We calculated the mean nearest-neighbour distance and transverse speed of sound of 11 crystals of space group R32 with PET-MAD-S 1.6 in UPET. The table reports the results.

| crystal | mean nearest-neighbour distance (Å) | transverse speed of sound (km/s) |
|---|---|---|
| Ba3SrSi8 | 2.734 | 2.79 |
| TaW2N3 | 2.195 | 3.06 |
| Lu2Mg | 3.314 | 1.24 |
| TaV2N3 | 2.098 | 5.05 |
| W3P2N | 2.334 | 3.07 |
| WMo2C3 | 2.197 | 4.03 |
| HfNb5N6 | 2.210 | 4.41 |
| BaSr3Si8 | 2.691 | 2.81 |
| VMo2N3 | 2.132 | 4.24 |
| Ba2SrPt3Sb3 | 2.930 | 1.63 |
| Zr2CdHgS6 | 2.496 | 2.54 |

The mean nearest-neighbour distance mostly falls as the transverse speed of sound rises. The tendency does not hold for HfNb5N6 and TaW2N3. Although the transverse speed of sound is higher for HfNb5N6, at 4.41 km/s compared with 3.06 km/s, its mean nearest-neighbour distance of 2.210 Å is larger than the 2.195 Å of TaW2N3.